Comparison of point defects in crystals that contain oxygen by pair interaction energy and gap between filled and empty levels

For 6 point defects in crystals that contain oxygen, the table gives the pair interaction energy and gap between filled and empty levels. These are calculated values, obtained with PBEsol in VASP.

| crystal | crystal structure | defect | pair interaction energy, negative for attraction (eV) | gap between filled and empty levels (eV) |
|---|---|---|---|---|
| K2TaSbO6 | Fm-3m | close pair of N dopants, cell of 40 atoms | -0.52 | 0.00 |
| Si2N2O | Cmc2_1 | far pair of Nb dopants, cell of 40 atoms | -0.40 | 0.24 |
| MgO | rock salt | far pair of N dopants, cell of 32 atoms | -0.30 | 0.00 |
| Y3TaO7 | Cmcm | far pair of La dopants, cell of 44 atoms | -0.03 | 3.58 |
| Al3GaO6 | Cm | far pair of N dopants, cell of 30 atoms | 0.07 | 0.89 |
| ScInCdO4 | R3m | middle pair of N dopants, cell of 28 atoms | 0.11 | 0.30 |

By and large, the gap between filled and empty levels and the pair interaction energy rise together here: where the gap between filled and empty levels is larger, the pair interaction energy is usually higher too. The trend does not hold for Y3TaO7 (far pair of La dopants) compared with ScInCdO4 (middle pair of N dopants). Although Y3TaO7 (far pair of La dopants) has the larger gap between filled and empty levels, 3.58 eV against 0.30 eV, its pair interaction energy of -0.03 eV is lower than the 0.11 eV of ScInCdO4 (middle pair of N dopants). The highest pair interaction energy in the table belongs to ScInCdO4 (middle pair of N dopants), at 0.11 eV. At the other end, K2TaSbO6 (close pair of N dopants) has the lowest pair interaction energy, at -0.52 eV.